Results for crystals that contain arsenic: Poisson's ratio, Young's modulus, bulk modulus and transverse speed of sound

Listed here are Poisson's ratio, Young's modulus, bulk modulus and transverse speed of sound for 6 crystals that contain arsenic. The values were obtained from calculations with GFN1-xTB in tblite 0.8.0.

```
crystal             Poisson's ratio  Young's modulus (GPa)  bulk modulus (GPa)  transverse speed of sound (km/s)
GaInAsP (P-4m2)               0.326                   69.5                66.3                              2.31
Ga4SbAs3 (Pmm2)               0.294                   69.7                56.4                              2.29
Al3Ga3As4P2 (P1)              0.285                   82.7                64.1                              2.83
Al2Ga2InAs2P3 (Cm)            0.291                   84.7                67.7                              2.85
Al4AsP3 (P-4m2)               0.284                   90.3                69.7                              3.63
BAs (rock salt)               0.281                  210.8               160.8                              3.64
```

- In general, the Young's modulus is lower where the Poisson's ratio is higher.
- An exception is seen for Al2Ga2InAs2P3 and Al3Ga3As4P2: Al2Ga2InAs2P3 has the higher Poisson's ratio of the two (0.291 against 0.285), yet its Young's modulus is higher (84.7 GPa against 82.7 GPa).
- Of the listed crystals, GaInAsP has the highest Poisson's ratio, at 0.326, and BAs the lowest, at 0.281.